Below are 10 crystals of space group I4_1/a with their mean nearest-neighbour distance, density, minimum direct gap and lattice parameter c. All values were calculated with PBE using SIESTA.

\begin{tabular}{lrrrr}
\hline
crystal & mean nearest-neighbour distance (Å) & density (g/cm³) & minimum direct gap (eV) & c (Å) \\
\hline
TaAlO4 & 1.84 & 7.6 & 3.53 & 10.22 \\
NbAlO4 & 1.84 & 5.1 & 2.88 & 10.30 \\
CaWO4 & 1.92 & 5.9 & 3.96 & 11.50 \\
SrMoO4 & 1.93 & 4.5 & 3.53 & 12.21 \\
YNbO4 & 1.97 & 5.4 & 3.84 & 11.10 \\
KTcO4 & 1.92 & 3.2 & 3.24 & 13.02 \\
LaNbO4 & 1.99 & 5.7 & 4.12 & 11.75 \\
BaWO4 & 1.97 & 6.1 & 4.58 & 12.97 \\
BiAsO4 & 1.87 & 7.2 & 2.62 & 11.97 \\
SrWO4 & 1.94 & 6.1 & 4.28 & 12.11 \\
\hline
\end{tabular}

Minimum direct gap ranges from 2.62 eV for BiAsO4 to 4.58 eV for BaWO4. The tendency is clear but not strict: a larger minimum direct gap usually means a larger mean nearest-neighbour distance. TaAlO4 and KTcO4 do not fit. The minimum direct gap is larger for TaAlO4 (3.53 eV against 3.24 eV), while the mean nearest-neighbour distance of TaAlO4 is smaller (1.84 Å against 1.92 Å). Replacing one element by the next one down its group raises the minimum direct gap each time: CaWO4 3.96 eV, SrWO4 4.28 eV, BaWO4 4.58 eV. For the 3 crystals that contain tungsten, the mean minimum direct gap is 4.27 eV, against 3.39 eV for the others.